Listed below are the ionisation energy and electron affinity of 6 films that contain ruthenium. All values are calculated, with r2SCAN as the method and VASP 6.6.1 as the program. Prior to these calculations, the crystal structures had been relaxed with PBEsol.

| crystal | crystal structure | film | ionisation energy (eV) | electron affinity (eV) |
|---|---|---|---|---|
| TiRuO4(110) | I4_1md | 4.6 Å | 6.42 | 6.317 |
| RuAsN(100) | Pmn2_1 | 5.7 Å | 4.82 | 4.786 |
| CoNiCuRu(100) | I-4m2 | 3.6 Å | 4.75 | 4.734 |
| RuTe2(010) | Pnnm | 16.0 Å | 4.70 | 4.617 |
| RuSe2(001) | Pa-3 | 11.9 Å | 5.14 | 4.523 |
| BaRu2As2(101) | I4/mmm | 3.9 Å | 4.34 | 4.178 |

Among all entries, the ionisation energy is highest for TiRuO4(110), with 6.42 eV, and lowest for BaRu2As2(101), with 4.34 eV. Where the ionisation energy is higher, the electron affinity is usually larger too. This does not hold for RuSe2(001) and CoNiCuRu(100). The ionisation energy is 5.14 eV for RuSe2(001) and 4.75 eV for CoNiCuRu(100), while the electron affinity is 4.523 eV and 4.734 eV, so the electron affinity of RuSe2(001) is smaller.